Listed here are 20 point defects in crystals that contain indium together with their maximum gap near the Fermi level, substitution energy and distance to the site's neighbours. All values were obtained from r2SCAN+D3(BJ) calculations carried out in the unnamed code.

| crystal | crystal structure | defect | max. gap near the Fermi level (eV) | substitution energy (eV) | mean distance to neighbours (Å) |
|---|---|---|---|---|---|
| In2Si2O7 | C2/m | Zr-doped, cell of 44 atoms | 3.6 | -3.23 | 2.112 |
| CuInS2 | I-42d | Li-doped, cell of 32 atoms | 0.6 | -2.01 | 2.374 |
| InBi3Se6 | Cm | Ti-doped, cell of 30 atoms | 0.7 | -1.79 | 2.679 |
| InSbS | C2/m | O-doped, cell of 36 atoms | 1.1 | -0.87 | 2.133 |
| InSb | zinc blende | Sc-doped, cell of 32 atoms | 0.5 | -0.67 | 2.827 |
| Mg2InSbN4 | Pmn2_1 | As-doped, cell of 32 atoms | 1.7 | -0.53 | 1.817 |
| In2Ag2Se3S | C2 | O-doped, cell of 32 atoms | 0.5 | -0.52 | 2.222 |
| Y3Al2GaIn2N8 | Cm | Ti-doped, cell of 32 atoms | 1.3 | 0.15 | 2.174 |
| YSc2In2N5 | R3m | Zr-doped, cell of 40 atoms | 1.3 | 0.16 | 2.277 |
| GaInAs2 | P3m1 | Zn-doped, cell of 32 atoms | 0.3 | 0.38 | 2.427 |
| Sc7InN8 | C2/m | Y-doped, cell of 48 atoms | 0.7 | 0.86 | 2.321 |
| GaInTeSe | R3m | I-doped, cell of 28 atoms | 0.8 | 1.07 | 2.836 |
| YSc2InN4 | I-4m2 | Sn-doped, −0.75% biaxial strain in the (001) plane, cell of 40 atoms | 1.2 | 1.12 | 2.275 |
| In2S3 | R-3c | Bi-doped, cell of 40 atoms | 1.0 | 1.20 | 2.764 |
| Al2In2Sb3As | Pm | Ge-doped, cell of 32 atoms | 0.8 | 1.35 | 2.539 |
| GaInN2 | Cm | P-doped, cell of 36 atoms | 0.5 | 1.56 | 2.314 |
| InAs | zinc blende | B-doped, cell of 32 atoms | 0.2 | 1.89 | 2.158 |
| AlInO3 | P6_3/mmc | Si-doped, cell of 30 atoms | 2.8 | 3.20 | 1.760 |
| MgInAg2F7 | Imma | Tl-doped, cell of 44 atoms | 1.4 | 3.31 | 2.171 |
| InSe | P-6m2 | B-doped, cell of 32 atoms | 0.6 | 4.83 | 2.271 |

No clear relation between the substitution energy and the maximum gap near the Fermi level is apparent in this table. The highest substitution energy belongs to B-doped InSe (4.83 eV), the lowest to Zr-doped In2Si2O7 (-3.23 eV).

All defects considered are neutral. Their energies are given for atoms exchanged with the pure elements.